Calculated bulk modulus, formation energy and density of crystals that contain zirconium

We look at 9 crystals that contain zirconium. The table gives their bulk modulus, formation energy and density. The values were calculated in the unnamed code with r2SCAN+rVV10.

```
crystal,structure,bulk modulus (GPa),formation energy (eV/atom),density (g/cm³)
ZrC,rock salt,234.07,-1.08,6.59
ZrC,NiAs type,230.57,-0.88,6.61
Lu2Zr2O7,Fd-3m,186.13,-3.77,7.68
Sr2ZrTiO6,P4/mmm,180.44,-3.55,5.25
LaLuZr2O7,Imma,178.56,-3.81,6.82
La2Zr2O7,Fd-3m,173.51,-3.86,6.06
ZrTiPb2O6,P4mm,122.79,-2.68,7.94
Zr2TiSnN4Cl4,Fmm2,43.80,-1.59,4.01
ZrPtSe4,P2/m,35.44,-0.91,7.09
```

The bulk modulus and the formation energy show no clear relation in this table. The bulk modulus ranges from 35.44 GPa for ZrPtSe4 to 234.07 GPa for ZrC (rock salt).